# Calculated volume per atom and band gap of crystals that contain yttrium

Listed below are 9 crystals that contain yttrium with their volume per atom and band gap, as computed with LDA in SIESTA.

| crystal | volume per atom (Å³) | band gap (eV) |
|---|---|---|
| YF3 (Immm) | 14.02 | 7.2 |
| Ba2YNbO6 (Fm-3m) | 14.52 | 3.0 |
| NaYO2 (P6_3/mmc) | 16.34 | 2.0 |
| YScInN3 (Imm2) | 12.47 | 1.0 |
| LiYZn6P5 (I4mm) | 16.75 | 0.0 |
| YMg (CsCl type) | 25.44 | 0.0 |
| YZn (R-3m) | 22.87 | 0.0 |
| YRu3Si2 (P6/mmm) | 15.53 | 0.0 |
| YAl3Ni2 (P6/mmm) | 14.95 | 0.0 |

The table shows a tendency for the band gap and the volume per atom to vary in opposite directions. Ba2YNbO6 departs from this tendency: its band gap is larger than that of YScInN3 (3.0 eV against 1.0 eV), yet its volume per atom is larger (14.52 Å³ against 12.47 Å³). The largest and smallest values of the volume per atom are those of YMg (25.44 Å³) and YScInN3 (12.47 Å³). The band gaps given here were calculated with LDA, which tends to yield values smaller than those measured.